The following values of maximum shift of a host atom and density of states near the Fermi level were obtained from r2SCAN calculations in the unnamed code for 16 point defects in crystals that contain arsenic.

\begin{tabular}{lrrrr}
\hline
crystal & crystal structure & defect & max. shift of a host atom (Å) & DOS within 0.4 eV of the Fermi level (states/eV per atom) \\
\hline
Y8SbAs3Te4 & R-3m & As vacancy, cell of 31 atoms & 0.059 & 0.42 \\
TaNb7As2P6 & Cm & As vacancy (next to 6 Nb), cell of 31 atoms & 0.056 & 0.34 \\
InBiSbAs & R3m & As-on-Bi antisite, cell of 28 atoms & 0.321 & 0.48 \\
ZnSnSbAs & R3m & As-on-Sn antisite, cell of 28 atoms & 0.096 & 0.11 \\
AlAs & rock salt & As vacancy, cell of 53 atoms & 0.237 & 0.26 \\
ZrHfSbAs & P6\_3mc & Sb vacancy, cell of 31 atoms & 0.072 & 0.39 \\
CsCd4As3 & R-3m & As vacancy (4-fold site), cell of 31 atoms & 1.318 & 0.09 \\
Cu3AsS4 & P-43m & S vacancy, cell of 31 atoms & 0.596 & 0.33 \\
CuAsS & Pnma & Cu interstitial, cell of 25 atoms & 0.138 & 0.15 \\
Sc5As4Se & I4/m & Sc interstitial, cell of 31 atoms & 0.435 & 0.43 \\
Ga2SbAs & R3m & As vacancy, cell of 27 atoms & 2.509 & 0.21 \\
In6Sb2As3P & P3m1 & As interstitial, cell of 37 atoms & 0.747 & 0.35 \\
Ga5AsP2N2 & R3m & P vacancy (site 2 of 2), cell of 39 atoms & 0.206 & 0.11 \\
Hf3As2S3 & P-62m & As vacancy, cell of 23 atoms & 0.349 & 0.20 \\
ZrAs & P6\_3/mmc & As vacancy (site 2 of 2), cell of 31 atoms & 0.099 & 0.40 \\
Ga6InSb5As2 & R3m & As-on-Sb antisite (site 2 of 5), cell of 42 atoms & 0.148 & 0.04 \\
\hline
\end{tabular}

Of all crystals listed, the As vacancy in Ga2SbAs has the largest maximum shift of a host atom (2.509 Å), while the As vacancy in TaNb7As2P6 has the smallest (0.056 Å). In this set of crystals, the maximum shift of a host atom does not follow the density of states near the Fermi level in any recognizable way. Among the crystals listed, 3 contain gallium. Their mean maximum shift of a host atom is 0.954 Å, compared with 0.348 Å for the rest.